### Calculated Young's modulus, maximum zone-centre phonon frequency without LO shift and bulk modulus of crystals of two elements

Calculations with SevenNet-l3i5, carried out in SevenNet, provide the Young's modulus, maximum zone-centre phonon frequency without LO shift and bulk modulus of the 9 crystals of two elements listed in the table below.

| crystal | structure | Young's modulus (GPa) | max. phonon at Γ, no LO shift (cm⁻¹) | bulk modulus (GPa) |
|---|---|---|---|---|
| In2O3 | R-3c | 153.6 | 569.6 | 150.6 |
| Si7Ge5 | P3m1 | 105.5 | 440.8 | 82.0 |
| MoN | wurtzite | 130.6 | 643.7 | 251.8 |
| Ga2O3 | R-3c | 218.3 | 642.1 | 200.6 |
| Fe3Pd2 | P4/mmm | 137.8 | 352.7 | 196.6 |
| CdS | wurtzite | 41.3 | 272.6 | 53.2 |
| TaW5 | Cmmm | 231.8 | 191.1 | 306.1 |
| CrNi3 | P-6m2 | 198.7 | 313.4 | 252.4 |
| HfO2 | P4_2/nmc | 134.9 | 670.7 | 174.1 |

Among these crystals, the bulk modulus is highest for TaW5 (306.1 GPa) and lowest for CdS (53.2 GPa). The Young's modulus and the bulk modulus tend to increase together: crystals with a higher Young's modulus mostly show a higher bulk modulus. Compared with MoN, In2O3 has the higher Young's modulus (153.6 GPa against 130.6 GPa) and nevertheless the lower bulk modulus (150.6 GPa against 251.8 GPa), contrary to the tendency.